The table below lists the ionisation energy, electron affinity and minimum direct gap of 9 sheets that contain sulfur, all calculated with PBE0@PBE in GPAW 26.7.0. One detail to keep in mind is that the crystal structures were relaxed with rev-vdW-DF2 before these calculations were made.

| crystal | form | ionisation energy (eV) | electron affinity (eV) | minimum direct gap (eV) |
|---|---|---|---|---|
| GeS | 4 layers | 5.6 | 3.01 | 2.59 |
| ZrSeS | 2 layers | 6.6 | 4.46 | 3.00 |
| WS2 | single layer | 6.3 | 3.21 | 3.06 |
| SnPS3 | single layer | 6.5 | 3.51 | 3.31 |
| W2SeS3 | 4 layers | 5.4 | 3.19 | 2.69 |
| WMoS4 | single layer | 6.4 | 3.39 | 3.00 |
| PtSnS4 | 2 layers | 7.0 | 4.52 | 2.75 |
| GeSnSeS | 2 layers | 5.2 | 3.31 | 1.96 |
| MoS2 | 3 layers | 5.9 | 3.63 | 3.03 |

Next, compare electron affinity and ionisation energy. In this table, a larger electron affinity usually goes along with a higher ionisation energy. Looking closely, GeSnSeS and GeS do not fit the pattern. The electron affinity is 3.31 eV for GeSnSeS and 3.01 eV for GeS, while the ionisation energy is 5.2 eV for GeSnSeS and 5.6 eV for GeS, so the ionisation energy of GeSnSeS is lower. Likewise, comparing MoS2 and WMoS4 shows that the tendency does not always hold. The electron affinity is larger for MoS2 (3.63 eV) than for WMoS4 (3.39 eV), but the ionisation energy is lower for MoS2 (5.9 eV) than for WMoS4 (6.4 eV).